A table of density of states near the Fermi level and Fermi velocity for crystals of two elements

This table summarizes density of states near the Fermi level and Fermi velocity of 10 crystals of two elements, as computed at the PBE level with Quantum ESPRESSO 7.5. The structures used here come from relaxations with PBEsol. Mean atomic mass is derived from composition, not from the calculations.

\begin{tabular}{lrrr}
\hline
crystal & DOS within 0.2 eV of the Fermi level (states/eV per atom) & mean atomic mass (u) & mean Fermi velocity (×10⁵ m/s) \\
\hline
Al2Cu (I4/mmm) & 0.364 & 39.2 & 11.422 \\
FeCo2 (P-3m1) & 0.984 & 57.9 & 3.062 \\
ScAg (CsCl type) & 0.838 & 76.4 & 4.400 \\
CoRh (R-3m) & 1.405 & 80.9 & 3.675 \\
Nb2Ge (CdI2 type) & 0.571 & 86.1 & 5.029 \\
MnSb (NiAs type) & 0.685 & 88.3 & 3.293 \\
LaGe2 (I4/mmm) & 0.513 & 94.7 & 6.110 \\
NiPt (CsCl type) & 1.610 & 126.9 & 3.018 \\
NiBi (rock salt) & 0.642 & 133.8 & 8.541 \\
IrSn (NiAs type) & 0.385 & 155.5 & 7.896 \\
\hline
\end{tabular}

Among all entries, Al2Cu has the highest Fermi velocity at 11.422 ×10⁵ m/s, while NiPt has the lowest at 3.018 ×10⁵ m/s. The data show a tendency for Fermi velocity to be lower where density of states near the Fermi level is higher. An exception is NiBi, whose density of states near the Fermi level of 0.642 states/eV per atom exceeds that of LaGe2 (0.513 states/eV per atom), yet whose Fermi velocity (8.541 ×10⁵ m/s) is higher than that of LaGe2 (6.110 ×10⁵ m/s).